# Crystals that contain gallium, minimum direct gaps

Calculated minimum direct gaps for 12 crystals that contain gallium (G0W0@LDA, ABINIT 10.8.3). Geometries: taken from a prior relaxation with PBEsol. The mean atomic mass needs no calculation beyond the formula.

| crystal | mean atomic mass (u) | minimum direct gap (eV) |
|---|---|---|
| GaBP2 (P3m1) | 35.6 | 1.805 |
| NbGaO4 (Cmmm) | 37.8 | 3.066 |
| YAlGaN3 (P3m1) | 37.9 | 2.824 |
| GaAlP2 (P3m1) | 39.7 | 2.459 |
| YGaN2 (P3m1) | 46.7 | 2.025 |
| AlGa2AsP2 (P3m1) | 50.5 | 2.096 |
| Al2GaAs3 (P3m1) | 58.1 | 1.634 |
| Ga2AsP (P3m1) | 61.3 | 1.271 |
| GaAs (zinc blende) | 72.3 | 0.992 |
| GaAs (wurtzite) | 72.3 | 0.957 |
| Al2GaSb2As (Cm) | 73.7 | 1.379 |
| Al2GaSb3 (P3m1) | 81.5 | 0.986 |

Range of minimum direct gap: from 0.957 eV for GaAs (wurtzite) up to 3.066 eV for NbGaO4. There is a general tendency here for a higher mean atomic mass to go with a smaller minimum direct gap. The trend fails for GaAlP2 and GaBP2. Although the mean atomic mass of GaAlP2 is higher (39.7 u, against 35.6 u), its minimum direct gap is larger, at 2.459 eV against 1.805 eV.